## Computed band gap, electron affinity and ionisation energy for films with (11-20) faces

For 13 films with (11-20) faces, the table gives the band gap, electron affinity and ionisation energy obtained from HSE06@PBE calculations in GPAW 26.7.0. Relaxation of the crystal structures had been done beforehand with PBEsol.

```
crystal,crystal structure,film,band gap (eV),electron affinity (eV),ionisation energy (eV)
Al2O3(11-20),R3m,7.6 Å,4.974,3.07,8.042
SiC(11-20),wurtzite,"4.6 Å, H-capped",4.699,1.47,6.166
MgO(11-20),wurtzite,8.3 Å,4.685,2.27,6.955
Li2HCl(11-20),R-3m,8.3 Å,4.596,1.42,6.017
NaInS2(11-20),R-3m,3.8 Å,3.541,2.96,6.500
ZnSe(11-20),wurtzite,6.0 Å,3.326,3.25,6.581
MgSiN2(11-20),P3m1,10.8 Å,2.988,2.50,5.486
Al2GaInP4(11-20),P3m1,3.9 Å,2.812,3.50,6.311
InTlS2(11-20),R-3m,3.8 Å,2.541,3.86,6.397
Si(11-20),P6_3/mmc,"7.7 Å, H-capped",2.332,2.96,5.292
Ga2AsP(11-20),P3m1,5.9 Å,1.524,4.31,5.836
GaIn2P3(11-20),P3m1,6.1 Å,1.167,4.52,5.686
LiSbTe2(11-20),P-3m1,8.5 Å,0.976,3.89,4.863
```

At 4.52 eV, the electron affinity of GaIn2P3(11-20) is the largest in the set. That of Li2HCl(11-20), 1.42 eV, is the smallest. Where the band gap is larger, the electron affinity is usually smaller. Compare Al2O3(11-20) and Li2HCl(11-20). Although the band gap of Al2O3(11-20) is larger (4.974 eV against 4.596 eV), its electron affinity (3.07 eV) is larger than the 1.42 eV of Li2HCl(11-20). Of the entries, 3 contain phosphorus, and their mean electron affinity is 4.11 eV, compared with 2.77 eV for the remaining crystals.